The minimum direct gaps of crystals of two elements

This table collects 10 crystals of two elements together with their minimum direct gaps. The values come from calculations with G0W0@PBE, run in VASP. Keep in mind that the structures were first relaxed with r2SCAN, and only then were the values calculated with another method. The mean atomic mass is worked out from the formula, not from the calculations.

| crystal | mean atomic mass (u) | minimum direct gap (eV) |
|---|---|---|
| Li3N (P6/mmm) | 8.71 | 1.99 |
| SiO2 (C222_1) | 20.03 | 8.79 |
| TiO2 (P3_121) | 26.62 | 5.69 |
| CrSi2 (P6_222) | 36.06 | 0.70 |
| ZrO2 (I4_1/amd) | 41.07 | 5.85 |
| FeSi (P2_13) | 41.97 | 0.30 |
| Si3Sn (R3m) | 50.74 | 0.91 |
| Ca2Ge (antifluorite) | 50.93 | 1.21 |
| K2Se (antifluorite) | 52.39 | 3.81 |
| InBr (Cmcm) | 97.36 | 2.22 |

In this table, the minimum direct gap and the mean atomic mass are not related in any clear way. We can split the table into two groups: 3 crystals that contain oxygen, with a mean minimum direct gap of 6.78 eV, and the rest, with a mean of 1.59 eV. The minimum direct gap runs from 0.30 eV for FeSi up to 8.79 eV for SiO2.